We calculated Fermi velocity and maximum atomic spin moment for 10 crystals that contain antimony. The method was LDA, and the program was Quantum ESPRESSO. The geometries used here were relaxed with PBEsol first.

```
crystal	structure	mean Fermi velocity (×10⁵ m/s)	max. spin moment of an atom (μB)
Fe2SbTe	P-6m2	3.20	1.2
V2SbTe	P-6m2	2.04	1.3
FeNiSbBr	P3m1	1.82	2.0
CrSb	NiAs type	4.12	2.5
FeNi2Sb	Heusler	2.39	2.7
Cr2SbTe	P-6m2	3.61	2.7
MnNi2Sb	Heusler	4.52	3.4
MnCu2Sb	Heusler	4.21	3.5
MnPt2Sb	Heusler	5.46	3.8
MnPd2Sb	Heusler	5.21	3.9
```

Where the maximum atomic spin moment is larger, the Fermi velocity is usually higher too. The tendency does not hold for FeNiSbBr and Fe2SbTe. FeNiSbBr has a larger maximum atomic spin moment (2.0 μB vs. 1.2 μB). Its Fermi velocity is nonetheless lower (1.82 ×10⁵ m/s vs. 3.20 ×10⁵ m/s).